Crystals of space group R3m: effective electron mass, effective hole mass and minimum direct gap

Calculated values of effective electron mass, effective hole mass and minimum direct gap are reported here for 10 crystals of space group R3m. All calculations used PBEsol as implemented in VASP.

```json
[
  {"crystal": "Zn5Te4S", "electron mass (mₑ)": 0.114, "hole mass (mₑ)": 0.194, "minimum direct gap (eV)": 0.49},
  {"crystal": "Zn3Cd2Te4Se", "electron mass (mₑ)": 0.069, "hole mass (mₑ)": 0.212, "minimum direct gap (eV)": 0.52},
  {"crystal": "Zn5Te4Se", "electron mass (mₑ)": 0.096, "hole mass (mₑ)": 0.187, "minimum direct gap (eV)": 0.68},
  {"crystal": "YCuSeO", "electron mass (mₑ)": 0.271, "hole mass (mₑ)": 0.255, "minimum direct gap (eV)": 0.97},
  {"crystal": "BePb3SeS3", "electron mass (mₑ)": 0.607, "hole mass (mₑ)": 0.576, "minimum direct gap (eV)": 1.11},
  {"crystal": "Al4GaAs4P", "electron mass (mₑ)": 0.137, "hole mass (mₑ)": 0.229, "minimum direct gap (eV)": 1.21},
  {"crystal": "Be2Cd5S7", "electron mass (mₑ)": 0.179, "hole mass (mₑ)": 0.432, "minimum direct gap (eV)": 1.29},
  {"crystal": "CaZnSeS", "electron mass (mₑ)": 0.153, "hole mass (mₑ)": 0.507, "minimum direct gap (eV)": 1.62},
  {"crystal": "ZnSiCS", "electron mass (mₑ)": 0.317, "hole mass (mₑ)": 0.477, "minimum direct gap (eV)": 1.94},
  {"crystal": "Mg7Se3S4", "electron mass (mₑ)": 0.225, "hole mass (mₑ)": 0.749, "minimum direct gap (eV)": 2.62}
]
```

A larger effective hole mass mostly goes with a larger effective electron mass in this table. The tendency does not hold for CaZnSeS compared with YCuSeO. With effective hole mass values of 0.507 mₑ and 0.255 mₑ, their effective electron masses are 0.153 mₑ and 0.271 mₑ, so the effective electron mass of CaZnSeS is smaller. Of the crystals listed, 3 contain tellurium. Their mean effective electron mass is 0.093 mₑ, against 0.270 mₑ for the others.